### Computed band gap, electron affinity and ionisation energy for films that contain boron

For 8 films that contain boron, the band gap, electron affinity and ionisation energy come from calculations with HSE06 in VASP. The table collects them. The structures used here were relaxed with PBEsol before these calculations were made.

```
crystal       crystal structure   film  band gap (eV)  electron affinity (eV)  ionisation energy (eV)
CuBS2(110)                I-42d  7.0 Å            2.6                     3.6                   6.186
NaBS2(110)               P2_1/c  8.5 Å            3.1                     2.7                   5.793
B6As(0001)                 R-3m  7.9 Å            2.2                     3.8                   6.030
GaBP2(11-20)               P3m1  3.5 Å            2.0                     4.1                   6.046
BN(10-10)              wurtzite  8.8 Å            5.2                     2.0                   7.195
AlBN2(11-20)               P3m1  5.7 Å            3.5                     2.4                   5.866
VBS4(100)                   I-4  5.0 Å            1.6                     4.8                   6.417
NaBH4(001)             P4_2/nmc  8.7 Å            6.9                     0.8                   7.680
```

Of all crystals in the table, VBS4(100) has the largest electron affinity and NaBH4(001) the smallest. There is no exception here. The crystals follow the opposite order in band gap to that in electron affinity.